For 11 films that contain cadmium, the ionisation energy and band gap given here were computed at the LDA level using GPAW. All calculations start from structures relaxed with PBE.

```
crystal           crystal structure                    film  ionisation energy (eV)  band gap (eV)
Ba3Cd2Sb4(010)                 C2/m                   4.9 Å                     3.5           0.42
CdSb(001)                      Pbca                   4.4 Å                     4.7           1.01
Mg5CdO6(100)                   C2/m                  13.9 Å                     4.8           0.95
ZnCdHgTe3(010)                 Imm2                   9.2 Å                     5.4           0.96
CdTe(10-10)                wurtzite                  16.2 Å                     5.5           0.89
Cd2TeS(11-20)                     –  8 Å, Te at the surface                     5.9           1.69
CdSe(10-10)                wurtzite                  11.4 Å                     6.0           1.02
Zn2CdSe2S(010)                   Cm                   6.1 Å                     6.0           1.72
Cd2HgSeS2(11-20)               P3m1                   4.3 Å                     6.0           1.61
CdS(110)                zinc blende                   6.3 Å                     6.1           1.56
CdZnS2(11-20)                  P3m1                   8.0 Å                     6.4           1.91
```

The band gaps range from 0.42 eV for Ba3Cd2Sb4(010) to 1.91 eV for CdZnS2(11-20). In general, the ionisation energy rises with the band gap, though not in every case. CdSb(001) and CdTe(10-10) run counter to this tendency. CdSb(001) has the larger band gap of the two, 1.01 eV against 0.89 eV, but a lower ionisation energy, 4.7 eV against 5.5 eV. The 5 crystals that contain sulfur have a mean band gap of 1.70 eV, compared with 0.88 eV for the others.